### Table of change in volume per atom, density of states near the Fermi level and distance to the site's neighbours for point defects in crystals that contain germanium

For each of 9 point defects in crystals that contain germanium, the change in volume per atom, density of states near the Fermi level and distance to the site's neighbours were calculated with r2SCAN in the unnamed code and entered in the table below.

```
crystal      crystal structure                      defect  change in volume (%)  DOS within 0.4 eV of the Fermi level (states/eV per atom)  mean distance to neighbours (Å)
Ge11Sn5                   Pmm2  Sb-doped, cell of 32 atoms                  0.97                                                        0.1                             2.70
Si4Ge3Sn4C5                 Pm                       20% P                  7.35                                                        0.2                             2.28
SiGe3Sn2                  P3m1                      25% In                 −0.33                                                        0.2                             2.65
Si2GeC                  P6_3mc   B-doped, cell of 32 atoms                  0.65                                                        0.1                             2.06
MoSiGe                  Pmn2_1                      25% Al                 −0.10                                                        0.2                             2.73
Y3Ge5                    P-62c  Ca-doped, cell of 32 atoms                  0.50                                                        0.3                             3.15
V3Ge                     Pm-3n  Mn-doped, cell of 32 atoms                 −0.89                                                        1.1                             2.73
Hf5Ge3                P6_3/mcm  Ti-doped, cell of 32 atoms                 −0.55                                                        0.5                             3.19
Zr5Ge3                P6_3/mcm                       5% Ta                 −0.90                                                        0.5                             3.22
```

The largest change in volume per atom belongs to Si4Ge3Sn4C5 with 20% P (7.35 %) and the smallest to Zr5Ge3 with 5% Ta (−0.90 %). Sorting the table by density of states near the Fermi level shows the change in volume per atom decreasing for the most part. An exception is Si4Ge3Sn4C5 with 20% P: its density of states near the Fermi level is higher than that of B-doped Si2GeC (0.2 states/eV per atom against 0.1 states/eV per atom), yet its change in volume per atom is larger (7.35 % against 0.65 %). Dividing the table by whether the crystals contain tin gives a mean change in volume per atom of 2.66 % for the 3 that do and −0.22 % for those that do not.